## Crystals of space group C2: computed volume per atom and density

We calculated volume per atom and density for 9 crystals of space group C2 with MACE-MPA-0 in MACE, and the results are collected in the table below. The average atomic mass needs no calculation of this kind, since the formula fixes it. One caveat: not all of these crystals are known to be makeable, and calculations of this kind do not settle that. Some are paper-only.

| crystal | volume per atom (Å³) | mean atomic mass (u) | density (g/cm³) |
|---|---|---|---|
| MgSi2GeO7 | 10.650 | 24.10 | 3.76 |
| YSc2Al2InN6 | 11.323 | 35.97 | 5.28 |
| Zr6TiGeO16 | 11.509 | 38.49 | 5.55 |
| CaMn2Si4O12 | 11.663 | 23.91 | 3.40 |
| Mg3Zn5O8 | 12.870 | 32.99 | 4.26 |
| La3Y3Nb2O14 | 14.351 | 49.69 | 5.75 |
| Ga5As3N2 | 18.323 | 60.14 | 5.45 |
| Mg3BeGe4P8 | 21.277 | 38.76 | 3.03 |
| Zn6Te5S | 28.052 | 88.53 | 5.24 |

Zn6Te5S comes out on top for volume per atom with 28.052 Å³, while MgSi2GeO7 sits at the bottom with 10.650 Å³. In most cases a higher mean atomic mass goes along with a larger volume per atom. The trend breaks for YSc2Al2InN6 and CaMn2Si4O12. With 35.97 u against 23.91 u, the mean atomic mass of YSc2Al2InN6 is higher, while its volume per atom of 11.323 Å³ is smaller than the 11.663 Å³ of CaMn2Si4O12. Zr6TiGeO16 and Mg3BeGe4P8 have nearly the same mean atomic mass (38.49 u and 38.76 u), but their values for volume per atom differ clearly: 11.509 Å³ against 21.277 Å³.